# Bulk modulus, elastic constant C33 and density of states near the Fermi level in crystals that contain boron, computed values

The table lists bulk modulus, elastic constant C33 and density of states near the Fermi level for 7 crystals that contain boron, all calculated at the rev-vdW-DF2 level with CP2K 2026.2.

<table>
<tr><th>crystal</th><th>structure</th><th>bulk modulus (GPa)</th><th>C33 (GPa)</th><th>DOS within 0.2 eV of the Fermi level (states/eV per atom)</th></tr>
<tr><td>MoB2</td><td>P6/mmm</td><td>301.1</td><td>408.1</td><td>0.5</td></tr>
<tr><td>NbB2</td><td>P6/mmm</td><td>287.0</td><td>422.9</td><td>0.3</td></tr>
<tr><td>TaB2</td><td>P6/mmm</td><td>305.0</td><td>446.0</td><td>0.3</td></tr>
<tr><td>YB2</td><td>P6/mmm</td><td>165.9</td><td>338.6</td><td>0.3</td></tr>
<tr><td>ScB2</td><td>P6/mmm</td><td>192.3</td><td>371.2</td><td>0.3</td></tr>
<tr><td>InBSbN</td><td>P3m1</td><td>83.1</td><td>202.5</td><td>0.1</td></tr>
<tr><td>TiB2</td><td>P6/mmm</td><td>255.4</td><td>457.3</td><td>0.1</td></tr>
</table>

Broadly, where the elastic constant C33 is higher, the bulk modulus is higher too. Not every pair fits. TiB2 has 457.3 GPa for the elastic constant C33 and MoB2 has 408.1 GPa, but the bulk modulus of TiB2 (255.4 GPa) is lower than that of MoB2 (301.1 GPa). The bulk modulus ranges from 83.1 GPa for InBSbN to 305.0 GPa for TaB2.